# The volume per atom and formation energy of crystals of space group Cm

Using VASP at the PBE level, we calculated the volume per atom and formation energy of 11 crystals of space group Cm. The table summarizes the results.

| crystal | volume per atom (Å³) | formation energy (eV/atom) |
|---|---|---|
| Cd5Te3Se2 | 33.5 | −0.52 |
| Ga7SbAs7P | 24.1 | −0.22 |
| Si3Ge2Sn | 23.8 | 0.10 |
| Al6As5P | 23.1 | −0.51 |
| Ni3Sn3Bi | 19.2 | −0.16 |
| Y3Ga8Ni3 | 17.6 | −0.57 |
| Nb2AsP3 | 16.7 | −0.67 |
| HfIn2GeO7 | 14.5 | −2.09 |
| Mg2CdO3 | 13.6 | −2.09 |
| GdGa2InO6 | 13.0 | −2.08 |
| ZnBeO2 | 9.4 | −2.05 |

Cd5Te3Se2 has the largest volume per atom in the table at 33.5 Å³, while ZnBeO2 has the smallest at 9.4 Å³. Crystals with a higher formation energy tend to have a larger volume per atom as well. Ni3Sn3Bi departs from this trend: its formation energy of −0.16 eV/atom exceeds the −0.52 eV/atom of Cd5Te3Se2, yet its volume per atom of 19.2 Å³ is smaller than the 33.5 Å³ of Cd5Te3Se2. A nearly equal formation energy does not imply a similar volume per atom: Cd5Te3Se2 and Al6As5P show −0.52 eV/atom and −0.51 eV/atom, but 33.5 Å³ and 23.1 Å³.